Calculated band gap, mean nearest-neighbour distance, density and density of states near the Fermi level for crystals that contain sulfur

For 7 crystals that contain sulfur, band gap, mean nearest-neighbour distance, density and density of states near the Fermi level were calculated with r2SCAN using the unnamed plane-wave code. The results are tabulated below.

```
crystal,band gap (eV),mean nearest-neighbour distance (Å),density (g/cm³),DOS within 0.2 eV of the Fermi level (states/eV per atom)
Cu2HgSnTeSeS2 (Cm),0.00,2.4236,6.136,0.04
Hg2TeS (R3m),0.00,2.6338,7.594,0.06
InS (Pnma),0.00,2.5740,5.208,0.19
TaWS8 (P422),0.00,2.2742,5.579,0.22
In2Ni3S2 (R-3m),0.00,2.3096,6.929,0.41
ZnCuS2 (P3m1),0.00,2.2782,4.354,0.46
ZnCuS2 (P-4m2),0.00,2.2743,4.359,0.65
```

The mean nearest-neighbour distance is largest for Hg2TeS, at 2.6338 Å, and smallest for TaWS8, at 2.2742 Å. In most cases, the mean nearest-neighbour distance decreases as the density of states near the Fermi level increases. An exception: the density of states near the Fermi level of ZnCuS2 (P3m1) is higher than that of TaWS8 (0.46 states/eV per atom against 0.22 states/eV per atom), whereas its mean nearest-neighbour distance is larger (2.2782 Å against 2.2742 Å).